Density of states near the Fermi level and mean nearest-neighbour distance for crystals of space group I4/mmm

The values in the table are not measured but calculated: density of states near the Fermi level and mean nearest-neighbour distance for 10 crystals of space group I4/mmm, obtained with PBEsol in GPAW 26.7.0.

<table>
<tr><th>crystal</th><th>DOS within 0.2 eV of the Fermi level (states/eV per atom)</th><th>mean nearest-neighbour distance (Å)</th></tr>
<tr><td>VMo2</td><td>0.52</td><td>2.654</td></tr>
<tr><td>SrCo2Ge2</td><td>0.46</td><td>2.494</td></tr>
<tr><td>CaCo2Ge2</td><td>0.45</td><td>2.464</td></tr>
<tr><td>Li3Al</td><td>0.40</td><td>2.840</td></tr>
<tr><td>Li3Zn</td><td>0.39</td><td>2.801</td></tr>
<tr><td>YAu2P2</td><td>0.39</td><td>2.589</td></tr>
<tr><td>Ti4CN3</td><td>0.34</td><td>2.101</td></tr>
<tr><td>SrRu2P2</td><td>0.33</td><td>2.503</td></tr>
<tr><td>TiGa5Cu2</td><td>0.29</td><td>2.622</td></tr>
<tr><td>Ag</td><td>0.27</td><td>2.803</td></tr>
</table>

- Of the crystals in the table, Li3Al has the largest mean nearest-neighbour distance, 2.840 Å, and Ti4CN3 the smallest, 2.101 Å.
- Comparing the mean nearest-neighbour distance and the density of states near the Fermi level column, we find no clear trend between them.
- An almost equal mean nearest-neighbour distance does not guarantee a similar density of states near the Fermi level. Li3Zn and Ag have mean nearest-neighbour distances of 2.801 Å and 2.803 Å, yet densities of states near the Fermi level of 0.39 states/eV per atom and 0.27 states/eV per atom.